**Films with (11-20) faces that contain sulfur and their calculated surface energy and work function**

All values of surface energy and work function in the table refer to 13 films with (11-20) faces that contain sulfur and were computed with VASP at the r2SCAN level.

```
crystal          crystal structure   film  surface energy (J/m²)  work function (eV)
Sc3S2(11-20)                  R-3m  7.1 Å                   1.23                3.06
CsCrS2(11-20)                 R-3m  3.7 Å                   0.22                3.09
Zr2CS(11-20)              P6_3/mmc  6.8 Å                   2.35                3.23
NbS(11-20)               NiAs type  4.9 Å                   1.12                3.60
Zr2S(11-20)              CdI2 type  3.5 Å                   1.69                3.67
Nb2CS(11-20)              P6_3/mmc  6.5 Å                   2.07                4.10
Pb2SeS(11-20)                 R-3m  6.5 Å                   0.61                4.36
NaCu4S4(11-20)               P-3m1  7.5 Å                   0.51                4.93
Cd3SeS2(11-20)               P-3m1  5.8 Å                   0.82                4.99
Cd4TeS3(11-20)                R-3m  5.8 Å                   0.71                5.02
ZnCuTeS(11-20)                 R3m  5.7 Å                   0.51                5.44
NiS(11-20)                     R3m  9.4 Å                   0.68                5.51
V2SiS2N2(11-20)              P-6m2  4.5 Å                   1.58                5.92
```

The largest work function in the table is found for V2SiS2N2(11-20), at 5.92 eV, and the smallest for Sc3S2(11-20), at 3.06 eV. No systematic connection between the surface energy and the work function is apparent in these data.